## Change in volume per atom, maximum gap near the Fermi level and distance to the site's neighbours of point defects in crystals that contain oxygen

Each row gives one of 8 point defects in crystals that contain oxygen. The columns hold the change in volume per atom, maximum gap near the Fermi level and distance to the site's neighbours, as calculated with PBE in VASP.

| crystal | crystal structure | defect | change in volume (%) | max. gap near the Fermi level (eV) | mean distance to neighbours (Å) |
|---|---|---|---|---|---|
| Mg7ZnO8 | P2/m | 12.5% Cl | 19.136 | 0.7 | 2.712 |
| Ga2O3 | R-3c | 25% Ge | 4.684 | 1.1 | 2.109 |
| MgTiB2O6 | R-3 | Zr-doped, cell of 40 atoms | 2.180 | 2.8 | 2.104 |
| NbAlPb2O6 | Pmm2 | 16.7% N | 0.665 | 0.3 | 2.012 |
| MgZnO2 | Cm | 11.1% Li, −2% biaxial strain in the (10-10) plane | −0.377 | 1.9 | 2.001 |
| MgI2O6 | P2_1 | 8.33% F | 2.455 | 1.4 | 1.986 |
| Mg2Zn3O5 | R3m | Ga-doped, cell of 30 atoms | 0.767 | 0.9 | 1.920 |
| WMoO6 | Amm2 | V-doped, cell of 32 atoms | −1.190 | 1.4 | 1.783 |

A larger distance to the site's neighbours usually goes with a larger change in volume per atom here. This is a tendency, not a strict rule. Compare NbAlPb2O6 with 16.7% N with MgI2O6 with 8.33% F. The distance to the site's neighbours of NbAlPb2O6 with 16.7% N is larger, at 2.012 Å versus 1.986 Å. Its change in volume per atom, at 0.665 % versus 2.455 %, is smaller all the same.